I calculated the elastic constant C33, elastic constant C12, minimum optical phonon frequency and elastic constant C11 of 6 crystals of space group P3m1 with PET-OMAD-S, using UPET 0.3.1, and the values are collected in the table below.

```
crystal      C33 (GPa)  C12 (GPa)  min. optical phonon at Γ (cm⁻¹)  C11 (GPa)
SiC             488.76       87.4                           157.81     460.08
Y3Sc2GaN6       355.07      126.1                            69.78     325.91
Al4Ga2As5N      158.18       81.3                            37.90     102.11
InB2Sb3          80.94       34.4                            35.42     109.22
MgCd5Te3Se3      70.42       35.0                            17.59      65.80
BaGaGeH          56.67       28.2                            97.23     104.52
```

There is a loose tendency for crystals with a higher elastic constant C33 to have a higher elastic constant C12 too. An exception I noticed is SiC: its elastic constant C33 of 488.76 GPa is above the 355.07 GPa of Y3Sc2GaN6, but its elastic constant C12, 87.4 GPa, is lower than the 126.1 GPa I get for Y3Sc2GaN6. I get the highest elastic constant C33 for SiC (488.76 GPa) and the lowest elastic constant C33 for BaGaGeH (56.67 GPa).